Crystals with the Heusler structure, density and lattice parameter a

Here are calculated density and lattice parameter a for 18 crystals with the Heusler structure. The calculations were done with PBE in GPAW.

| crystal | density (g/cm³) | a (Å) |
|---|---|---|
| Zn2CuAu | 11.011 | 6.18 |
| Al2CoAu | 9.135 | 6.09 |
| MnCo2Sb | 8.985 | 6.02 |
| ScGa2Au | 8.822 | 6.60 |
| MgCd2Ag | 7.400 | 6.84 |
| AlNi2Ge | 7.280 | 5.83 |
| AlGaNi2 | 7.235 | 5.81 |
| NbMn2Al | 7.068 | 6.00 |
| RbNaAu2 | 6.870 | 7.86 |
| Li2CuBi | 6.831 | 6.53 |
| Li2LuIn | 6.499 | 6.77 |
| LiGa2Ag | 6.314 | 6.44 |
| Zn2GaSi | 5.656 | 6.45 |
| Mg2ZnPd | 5.439 | 6.46 |
| NaGa2Cd | 5.368 | 6.98 |
| Li2CuSb | 5.135 | 6.36 |
| Li2CuAs | 4.569 | 6.05 |
| Li2BSb | 3.982 | 6.25 |

The highest density in the table belongs to Zn2CuAu (11.011 g/cm³), the lowest to Li2BSb (3.982 g/cm³). Lattice parameter a does not follow density in any obvious way in these data. Averaged over the 4 crystals that contain gold, the density is 8.960 g/cm³, against 6.269 g/cm³ for the rest. I find a steady rise in density along Li2CuAs 4.569 g/cm³, Li2CuSb 5.135 g/cm³, Li2CuBi 6.831 g/cm³, as one element moves down its group.